Results for films that contain arsenic: surface energy, ionisation energy, electron affinity and band gap

This table collects calculated surface energy, ionisation energy, electron affinity and band gap for 10 films that contain arsenic, obtained with PBE in Quantum ESPRESSO.

| crystal | crystal structure | film | surface energy (J/m²) | ionisation energy (eV) | electron affinity (eV) | band gap (eV) |
|---|---|---|---|---|---|---|
| Al2AsP(11-20) | R3m | 6.0 Å | 0.8 | 5.437 | 5.1 | 0.36 |
| Al2GaIn2As5(11-20) | R3m | 6.3 Å | 0.6 | 5.120 | 4.7 | 0.47 |
| GaInAsP(100) | Pmn2_1 | 6.2 Å | 0.6 | 5.168 | 4.5 | 0.63 |
| B2AsN(010) | Cm | 7.0 Å | −0.4 | 4.866 | 4.3 | 0.52 |
| ZnAs(100) | Pbca | 8.6 Å | 0.4 | 5.012 | 4.2 | 0.79 |
| Al4SbAs3(010) | Cm | 8.3 Å | 0.6 | 5.199 | 4.2 | 1.03 |
| In2BAs3(11-20) | P3m1 | 8.1 Å | 0.1 | 4.729 | 4.1 | 0.60 |
| Ga5Sb4As(100) | I-4m2 | 4.3 Å | 0.4 | 4.796 | 4.1 | 0.69 |
| In5AsP4(11-20) | R3m | 8.5 Å | 0.5 | 5.161 | 4.1 | 1.11 |
| In5Sb4As(100) | I-4m2 | 4.7 Å | 0.3 | 4.812 | 4.0 | 0.81 |

In this table, the electron affinity tends to fall as the band gap rises. The tendency does not hold for ZnAs(100) and In2BAs3(11-20). With 0.79 eV against 0.60 eV, ZnAs(100) leads in band gap, while its electron affinity of 4.2 eV is larger than the 4.1 eV of In2BAs3(11-20).